# Calculated density, density of states near the Fermi level and mean nearest-neighbour distance of crystals that contain aluminium

Here we compare 11 crystals that contain aluminium in terms of their density, density of states near the Fermi level and mean nearest-neighbour distance. The values were computed with r2SCAN+SOC, using the unnamed code. The mean atomic mass is not a result of the calculations. It follows directly from the chemical formula.

```
crystal            density (g/cm³)  mean atomic mass (u)  DOS within 0.2 eV of the Fermi level (states/eV per atom)  mean nearest-neighbour distance (Å)
AlAu5 (P-62m)                16.60                168.64                                                      0.288                                 2.83
Al7Cu (Fm-3m)                 3.43                 31.55                                                      0.285                                 2.78
TaAl2Ru (I-4m2)               9.24                 84.00                                                      0.424                                 2.76
Al5Cu (Pmmm)                  3.64                 33.08                                                      0.332                                 2.71
TaAl2 (P6_222)                7.85                 78.30                                                      0.594                                 2.71
Ta2Al3Pt (R-3m)              11.45                106.32                                                      0.427                                 2.65
AlCu (P4/mmm)                 5.78                 45.26                                                      0.270                                 2.57
Zn2AlCu5 (I4/mmm)             8.06                 59.43                                                      0.260                                 2.56
Al3Ir (P6_3/mmc)              7.42                 68.29                                                      0.207                                 2.51
AlNi (P2_13)                  5.93                 42.84                                                      0.270                                 2.39
V3Al2WC2 (P3m1)               7.06                 51.83                                                      0.531                                 2.20
```

The mean nearest-neighbour distance is largest for AlAu5 (2.83 Å) and smallest for V3Al2WC2 (2.20 Å). No clear connection between the mean nearest-neighbour distance and the mean atomic mass emerges from these data.